### Calculated elastic constant C44, bulk modulus and minimum optical phonon frequency of crystals that contain silicon

All values of elastic constant C44, bulk modulus and minimum optical phonon frequency in the table refer to 10 crystals that contain silicon and were computed with UPET at the PET-MAD-S 1.6 level.

```json
[
  {"crystal": "ZrSi2C3", "structure": "P6_3mc", "C44 (GPa)": 15.07, "bulk modulus (GPa)": 173.5, "min. optical phonon at Γ (cm⁻¹)": 27},
  {"crystal": "SiGe3Sn", "structure": "R3m", "C44 (GPa)": 30.47, "bulk modulus (GPa)": 61.1, "min. optical phonon at Γ (cm⁻¹)": 36},
  {"crystal": "Si5Sn3", "structure": "R3m", "C44 (GPa)": 31.41, "bulk modulus (GPa)": 64.1, "min. optical phonon at Γ (cm⁻¹)": 47},
  {"crystal": "Si4Ge2SnC3", "structure": "R3m", "C44 (GPa)": 45.49, "bulk modulus (GPa)": 121.9, "min. optical phonon at Γ (cm⁻¹)": 52},
  {"crystal": "SiGe", "structure": "P6_3mc", "C44 (GPa)": 41.69, "bulk modulus (GPa)": 77.9, "min. optical phonon at Γ (cm⁻¹)": 65},
  {"crystal": "Si3GeSn2", "structure": "I-4m2", "C44 (GPa)": 46.67, "bulk modulus (GPa)": 64.2, "min. optical phonon at Γ (cm⁻¹)": 72},
  {"crystal": "TaSi7C8", "structure": "R3m", "C44 (GPa)": 120.88, "bulk modulus (GPa)": 204.8, "min. optical phonon at Γ (cm⁻¹)": 72},
  {"crystal": "MgTi11Si8", "structure": "P4/m", "C44 (GPa)": 114.74, "bulk modulus (GPa)": 124.6, "min. optical phonon at Γ (cm⁻¹)": 118},
  {"crystal": "NbWSi2Ge2", "structure": "P4mm", "C44 (GPa)": 167.83, "bulk modulus (GPa)": 165.7, "min. optical phonon at Γ (cm⁻¹)": 131},
  {"crystal": "NiSi2", "structure": "fluorite", "C44 (GPa)": 96.58, "bulk modulus (GPa)": 166.9, "min. optical phonon at Γ (cm⁻¹)": 325}
]
```

A higher elastic constant C44 is mostly found in crystals whose minimum optical phonon frequency is also higher. Not all pairs follow the trend. For NiSi2, the minimum optical phonon frequency is higher than for TaSi7C8 (325 cm⁻¹ against 72 cm⁻¹), while the elastic constant C44 of NiSi2 (96.58 GPa) is lower than that of TaSi7C8 (120.88 GPa).